Point defects in crystals that contain sulfur, with calculated maximum atomic spin moment and gap between filled and empty levels

For 10 point defects in crystals that contain sulfur, the maximum atomic spin moment and gap between filled and empty levels were calculated with DD-r2SCANH, using VASP 6.6.1. The results are given in the following table. The crystal structures had been relaxed beforehand with a different method, r2SCAN.

| crystal | crystal structure | defect | max. spin moment of an atom (μB) | gap between filled and empty levels (eV) |
|---|---|---|---|---|
| Cu2SiS3 | Cmc2_1 | Cl-doped, cell of 36 atoms | 0.19 | 1.37 |
| BiAs2S4 | P1 | Te-doped, cell of 28 atoms | 0.42 | 0.96 |
| SiS2 | I-42d | Ga-doped, cell of 24 atoms | 0.11 | 0.43 |
| CdS | wurtzite | Ge-doped, cell of 48 atoms | 0.55 | 1.66 |
| SnS2 | I-42d | Bi-doped, cell of 30 atoms | 0.16 | 1.55 |
| CdCu2GeS4 | Pmn2_1 | Br-doped, cell of 32 atoms | 0.24 | 0.95 |
| Ga2Ag2TeS3 | C2 | P-doped, cell of 32 atoms | 0.22 | 0.00 |
| ZnS | wurtzite | 25% Cr | 3.82 | 0.00 |
| Sc2S3 | Fddd | Bi-doped, cell of 40 atoms | 0.33 | 0.00 |
| CuCSN | R3m | 25% Co | 1.87 | 3.34 |

No clear connection between the gap between filled and empty levels and the maximum atomic spin moment is apparent in these data. The largest maximum atomic spin moment in the table is that of ZnS with 25% Cr, at 3.82 μB, and the smallest is that of Ga-doped SiS2, at 0.11 μB.